Table of maximum zone-centre phonon frequency without LO shift and refractive index for crystals that contain selenium

The maximum zone-centre phonon frequency without LO shift and refractive index of 16 crystals that contain selenium are listed below. They were computed with VASP, using PBEsol.

```
crystal      structure  max. phonon at Γ, no LO shift (cm⁻¹)  long-wavelength refractive index
LiAl3As2Se2      P-4m2                                   402                               2.6
MgZnAl4Se8       F-43m                                   376                               2.8
Mg2SeS          P6_3mc                                   383                               2.1
Ba2SrSeO6        Fm-3m                                   721                               2.0
RbAu3Se2         P-3m1                                   247                               2.7
BaCuSeF         P4/nmm                                   272                               2.5
Sr2PtSeO6         C2/m                                   652                               2.0
SrSe         rock salt                                   137                               2.3
Mg2CdSeS2       Cmc2_1                                   343                               2.2
BeCd3SeS3          R3m                                   476                               2.5
Be4TeSe3         P-43m                                   615                               2.6
MgZn2Te2Se       I-4m2                                   298                               2.7
MgZn2SeS2        I-4m2                                   363                               2.4
ZnBeTeSe          Pmm2                                   489                               2.8
Mg3CdSe3S          R3m                                   315                               2.3
Mg3HgSe2S2        Cmm2                                   334                               2.4
```

In this table, the refractive index and the maximum zone-centre phonon frequency without LO shift show no clear relation. The maximum zone-centre phonon frequency without LO shift is highest for Ba2SrSeO6, with 721 cm⁻¹. It is lowest for SrSe, with 137 cm⁻¹.